Each of the 12 point defects in crystals that contain zirconium in the table has its maximum atomic spin moment and gap between filled and empty levels listed, as calculated with r2SCAN in the unnamed plane-wave code. The geometries were taken from an earlier relaxation with PBE.

| crystal | crystal structure | defect | max. spin moment of an atom (μB) | gap between filled and empty levels (eV) |
|---|---|---|---|---|
| Zr2HfTiO8 | Pm | Bi-doped, cell of 48 atoms | 0.2 | 0.03 |
| ZrO2 | P2_1/c | 25% Ta | 0.2 | 0.00 |
| ZrHfSi2O8 | I-4 | F-doped, cell of 24 atoms | 0.3 | 0.03 |
| ZrHf3O8 | P1 | P-doped, cell of 24 atoms | 0.4 | 1.14 |
| ZrZnF6 | Fm-3m | F interstitial, cell of 33 atoms | 0.5 | 0.95 |
| ZrTiPb2O6 | P4mm | N-doped, cell of 40 atoms | 0.5 | 0.00 |
| ZrTi3O8 | Cm | Zr vacancy, cell of 47 atoms | 0.6 | 0.76 |
| Zr4HfO10 | I4/m | Nb-doped, cell of 60 atoms | 0.6 | 0.41 |
| ZrHfSiGeO8 | I-4 | Nb-doped, cell of 48 atoms | 0.6 | 1.62 |
| Zr3HfO8 | Pmm2 | V-doped, cell of 48 atoms | 0.8 | 0.97 |
| ZrRuO4 | Cmmm | Nb-doped, cell of 24 atoms | 1.2 | 0.00 |
| Zr4Pd3PtSi4 | Pm | V-doped, cell of 24 atoms | 1.6 | 0.00 |

We see no clear relation between the gap between filled and empty levels and the maximum atomic spin moment here.